This table gives band gap, volume per atom and formation energy for 9 crystals of space group R-3. They were computed in VASP 6.6.1 at the PBEsol level.

\begin{tabular}{lrrr}
\hline
crystal & band gap (eV) & volume per atom (Å³) & formation energy (eV/atom) \\
\hline
Ta3Se8 & 0.00 & 23.34 & -0.38 \\
MgNi4S6 & 0.00 & 14.20 & -0.50 \\
GaInS3 & 0.48 & 19.89 & -0.56 \\
In6TeO12 & 1.16 & 12.36 & -1.59 \\
AlGaIn2O6 & 1.94 & 10.53 & -2.03 \\
ZrCuO3 & 0.00 & 11.34 & -2.14 \\
AlGa3O6 & 3.29 & 9.44 & -2.25 \\
Ba2Zr2Ge3O12 & 3.31 & 12.11 & -2.53 \\
La2MnNiO6 & 0.42 & 11.26 & -2.58 \\
\hline
\end{tabular}

The formation energy is highest for Ta3Se8 (-0.38 eV/atom) and lowest for La2MnNiO6 (-2.58 eV/atom). Where the volume per atom is larger, the formation energy is mostly higher too. The tendency does not hold for Ba2Zr2Ge3O12 and AlGaIn2O6. Although the volume per atom of Ba2Zr2Ge3O12, 12.11 Å³, is larger than that of AlGaIn2O6, 10.53 Å³, its formation energy of -2.53 eV/atom is lower than the -2.03 eV/atom of AlGaIn2O6. La2MnNiO6 and AlGa3O6 also break the tendency: La2MnNiO6 has the larger volume per atom (11.26 Å³ against 9.44 Å³), yet its formation energy is lower (-2.58 eV/atom against -2.25 eV/atom).